## Density and mean nearest-neighbour distance, crystals that contain rubidium

Density and mean nearest-neighbour distance were calculated for 8 crystals that contain rubidium with PBEsol in Quantum ESPRESSO and are collected below.

```
crystal     structure  density (g/cm³)  mean nearest-neighbour distance (Å)
RbScTa2O6       I-42m            8.008                                2.113
Rb2PtC2         P-3m1            5.050                                2.154
CsRbSnBr6       F-43m            4.408                                2.882
RbScTiO4         I4mm            3.879                                2.103
RbLiNb2S6         R32            3.757                                2.486
Rb4PCl          P-6m2            3.241                                3.331
CsRbSCl6       P4/nmm            3.075                                2.579
RbBe2BO3F2        R32            2.932                                1.609
```

The table gives no clear link between mean nearest-neighbour distance and density.